**Films that contain nitrogen: minimum direct gap and mean nearest-neighbour distance**

The table below lists the minimum direct gap and mean nearest-neighbour distance of 11 films that contain nitrogen, all calculated with PBEsol in Quantum ESPRESSO.

<table>
<tr><th>crystal</th><th>crystal structure</th><th>film</th><th>minimum direct gap (eV)</th><th>mean nearest-neighbour distance (Å)</th></tr>
<tr><td>Sc2InN3(100)</td><td>C2/m</td><td>9.6 Å</td><td>0.3</td><td>2.17</td></tr>
<tr><td>CaScTlN2(11-20)</td><td>R3m</td><td>3.4 Å</td><td>1.1</td><td>2.06</td></tr>
<tr><td>CaLiN(010)</td><td>Pnma</td><td>3.6 Å</td><td>0.4</td><td>2.02</td></tr>
<tr><td>Sc2AlN3(100)</td><td>Cmc2_1</td><td>5.3 Å</td><td>0.9</td><td>1.97</td></tr>
<tr><td>GaInN2(11-20)</td><td>P3m1</td><td>6.7 Å</td><td>1.0</td><td>1.94</td></tr>
<tr><td>Ga3InN4(010)</td><td>Cm</td><td>8.2 Å</td><td>1.1</td><td>1.93</td></tr>
<tr><td>AlN(10-10)</td><td>wurtzite</td><td>13.5 Å</td><td>2.8</td><td>1.85</td></tr>
<tr><td>Ti2N2O(010)</td><td>Cmc2_1</td><td>6.0 Å</td><td>2.2</td><td>1.80</td></tr>
<tr><td>Si2N2O(010)</td><td>Cmc2_1</td><td>11.0 Å</td><td>3.3</td><td>1.65</td></tr>
<tr><td>BN(110)</td><td>zinc blende</td><td>8.9 Å</td><td>2.6</td><td>1.52</td></tr>
<tr><td>CdCN2(110)</td><td>I-42d</td><td>3.4 Å</td><td>3.2</td><td>1.44</td></tr>
</table>

Crystals with a larger minimum direct gap tend to have a smaller mean nearest-neighbour distance, though there are exceptions. Exceptions exist. For CaScTlN2(11-20), the minimum direct gap is 1.1 eV and the mean nearest-neighbour distance 2.06 Å, for Sc2AlN3(100) they are 0.9 eV and 1.97 Å, so the minimum direct gap of CaScTlN2(11-20) is larger while its mean nearest-neighbour distance is larger. Of all entries, Si2N2O(010) has the largest minimum direct gap at 3.3 eV, and Sc2InN3(100) has the smallest minimum direct gap at 0.3 eV. The 3 crystals that contain scandium have a mean minimum direct gap of 0.8 eV. The rest average 2.1 eV.